The following table contains calculated density of states near the Fermi level and work function for 7 films that contain tungsten. The calculations were done with PBE in CP2K.

```json
[
  {"crystal": "VW2N3(010)", "crystal structure": "Amm2", "film": "5.7 Å", "DOS within 0.2 eV of the Fermi level (states/eV per atom)": 0.619, "work function (eV)": 4.56},
  {"crystal": "NbW(100)", "crystal structure": "Cmmm", "film": "11.3 Å", "DOS within 0.2 eV of the Fermi level (states/eV per atom)": 1.190, "work function (eV)": 3.86},
  {"crystal": "K2WCl6(111)", "crystal structure": "Fm-3m", "film": "5.8 Å", "DOS within 0.2 eV of the Fermi level (states/eV per atom)": 1.377, "work function (eV)": 4.12},
  {"crystal": "W2Mo5(110)", "crystal structure": "C2/m", "film": "13.0 Å", "DOS within 0.2 eV of the Fermi level (states/eV per atom)": 0.739, "work function (eV)": 4.34},
  {"crystal": "VW(100)", "crystal structure": "Cmmm", "film": "9.3 Å", "DOS within 0.2 eV of the Fermi level (states/eV per atom)": 1.742, "work function (eV)": 3.86},
  {"crystal": "W2Si2GeC(110)", "crystal structure": "–", "film": "9 Å, C at the surface", "DOS within 0.2 eV of the Fermi level (states/eV per atom)": 0.541, "work function (eV)": 4.38},
  {"crystal": "Ru2W4Mo3(001)", "crystal structure": "–", "film": "14 Å, Ru at the surface", "DOS within 0.2 eV of the Fermi level (states/eV per atom)": 0.777, "work function (eV)": 4.20}
]
```

There is a general tendency for the work function to be smaller when the density of states near the Fermi level is higher. The tendency does not hold for VW2N3(010) and W2Si2GeC(110). The density of states near the Fermi level of VW2N3(010) is higher (0.619 states/eV per atom, against 0.541 states/eV per atom for W2Si2GeC(110)). Its work function is larger (4.56 eV, against 4.38 eV).